Calculated band gaps for crystals of three elements

The table lists the band gaps of 10 crystals of three elements, calculated with LDA in Elk. The calculations used structures previously relaxed with PBE+D3(BJ). The mean atomic mass requires no calculation, since it is fixed by the chemical formula.

| crystal | structure | mean atomic mass (u) | band gap (eV) |
|---|---|---|---|
| ZnCdCl4 | C2/m | 53.27 | 3.334 |
| ZnCd2Cl6 | P-3m1 | 55.88 | 3.263 |
| Zn2BrCl3 | P3m1 | 52.84 | 2.921 |
| GaInS2 | P6_3mc | 62.17 | 0.748 |
| PtSnS4 | P-3m1 | 73.67 | 0.414 |
| SiPbS4 | P-4m2 | 60.59 | 0.349 |
| HfSeS | R3m | 96.51 | 0.000 |
| Li2Ag4O3 | P-3m1 | 54.82 | 0.000 |
| Bi2Te2Se | R-3m | 150.43 | 0.000 |
| WMoSe4 | P2_1/m | 99.28 | 0.000 |

ZnCd2Cl6 (55.88 u) and Li2Ag4O3 (54.82 u) are nearly matched in mean atomic mass. Their band gap, by contrast, is 3.263 eV and 0.000 eV, respectively. The data show a tendency for the band gap to be smaller in crystals whose mean atomic mass is higher.

Comparing PtSnS4 with Li2Ag4O3 gives a counterexample. The mean atomic mass of PtSnS4 (73.67 u) exceeds that of Li2Ag4O3 (54.82 u), while the band gap of PtSnS4 (0.414 eV) is larger than that of Li2Ag4O3 (0.000 eV). A mean band gap of 3.173 eV is found for the 3 crystals that contain chlorine, against 0.216 eV for the rest.